# Calculated maximum gap near the Fermi level and maximum atomic spin moment of point defects in crystals that contain calcium

For 16 point defects in crystals that contain calcium, the maximum gap near the Fermi level and maximum atomic spin moment were calculated with HSE06@PBE, using GPAW, and the results are collected in the following table. The geometries were taken from an earlier relaxation carried out with PBEsol.

| crystal | crystal structure | defect | max. gap near the Fermi level (eV) | max. spin moment of an atom (μB) |
|---|---|---|---|---|
| Na3Ca2LiI2N2 | Fmmm | Sb-doped, cell of 30 atoms | 1.13 | 0.2 |
| CaLi2GeSO3 | Cm | Sb-doped, cell of 32 atoms | 1.96 | 0.2 |
| CaZrTa2O8 | C2 | Mo-doped, cell of 24 atoms | 2.36 | 0.8 |
| CaMgS2 | R-3m | In-doped, cell of 28 atoms | 2.38 | 0.2 |
| Ca2IN | R-3m | Ca vacancy, cell of 27 atoms | 2.45 | 0.2 |
| CaB2H8 | P4_2/m | 12.5% Zn | 2.56 | 0.1 |
| CaH12Br2O6 | P321 | Br interstitial, cell of 43 atoms | 3.25 | 0.3 |
| CaBr2 | Pnnm | Se-doped, cell of 24 atoms | 3.34 | 0.4 |
| CaCl2 | Pnnm | 12.5% S | 3.62 | 0.4 |
| Sr3CaHF7 | Amm2 | F vacancy (site 4 of 5), cell of 23 atoms | 3.82 | 0.0 |
| CaH2CClO3 | C2/m | Li interstitial, cell of 33 atoms | 3.83 | 0.1 |
| CaBrF | P4/nmm | Br vacancy, cell of 23 atoms | 4.02 | 0.0 |
| CaPbF4 | P2_1/m | 6.25% O | 4.06 | 0.2 |
| CaSiO3 | P-1 | B-doped, cell of 30 atoms | 4.45 | 0.3 |
| SrCaF4 | R-3m | F interstitial, cell of 25 atoms | 6.57 | 0.4 |
| CaF2 | Pnma | F vacancy (3-fold site), cell of 23 atoms | 6.93 | 0.0 |

At one end of the range lies the F vacancy in CaF2, whose maximum gap near the Fermi level of 6.93 eV is the largest in the table. At the other end lies Sb-doped Na3Ca2LiI2N2, with 1.13 eV. The maximum gap near the Fermi level and the maximum atomic spin moment appear to vary independently of each other in this set. For the 5 crystals that contain fluorine, the maximum gap near the Fermi level averages 5.08 eV. The remaining crystals average 2.85 eV. A similar maximum gap near the Fermi level does not guarantee a similar maximum atomic spin moment. For Mo-doped CaZrTa2O8 and In-doped CaMgS2, the maximum gap near the Fermi level is 2.36 eV and 2.38 eV, but the maximum atomic spin moment is 0.8 μB and 0.2 μB.